Point defects in crystals that contain lead, maximum gap near the Fermi level, distance to the site's neighbours and change in volume per atom

The table lists maximum gap near the Fermi level, distance to the site's neighbours and change in volume per atom for 12 point defects in crystals that contain lead, all calculated with LDA in CP2K.

\begin{tabular}{lrrrrr}
\hline
crystal & crystal structure & defect & max. gap near the Fermi level (eV) & mean distance to neighbours (Å) & change in volume (\%) \\
\hline
ZnPbS2 & R-3m & Bi-doped, −4.5\% biaxial strain in the (0001) plane, cell of 32 atoms & 0.56 & 2.590 & -0.6 \\
SnPbI4 & R-3m & 25\% Te & 1.21 & 2.979 & -6.0 \\
SiPbC2 & P3m1 & Al-doped, cell of 48 atoms & 0.77 & 2.056 & 0.2 \\
PbO2 & Pa-3 & 25\% Ge & 1.28 & 1.915 & -8.4 \\
Pb4SeS3 & Cmmm & 6.25\% Al, +1.5\% biaxial strain in the (001) plane & 0.26 & 2.637 & -0.9 \\
Pb2SeS & P4/mmm & 25\% I & 0.20 & 3.140 & 5.4 \\
PbTe & rock salt & Sb-doped, cell of 32 atoms & 0.33 & 3.116 & -0.3 \\
MgPbSeS & P-6m2 & 12.5\% Al, +1.6\% biaxial strain in the (0001) plane & 0.35 & 2.675 & 0.2 \\
Si3PbC4 & P3m1 & Bi-doped, cell of 32 atoms & 0.22 & 2.198 & 4.0 \\
RbPb2I5 & I4/mcm & 10\% Se & 1.57 & 3.034 & -1.3 \\
Mg3Pb4Se4S3 & R3m & 25\% Sn & 0.21 & 2.922 & -0.7 \\
PbO & P6\_3mc & Sb-doped, cell of 32 atoms & 1.08 & 2.099 & -0.9 \\
\hline
\end{tabular}

In crystals whose maximum gap near the Fermi level is larger, the change in volume per atom is mostly smaller. Al-doped SiPbC2 goes against this: its maximum gap near the Fermi level is larger than that of Pb4SeS3 with 6.25% Al (0.77 eV against 0.26 eV), yet its change in volume per atom of 0.2 % is larger than the −0.9 % of Pb4SeS3 with 6.25% Al. Pb2SeS with 25% I has the largest change in volume per atom, at 5.4 %. PbO2 with 25% Ge has the smallest, at −8.4 %.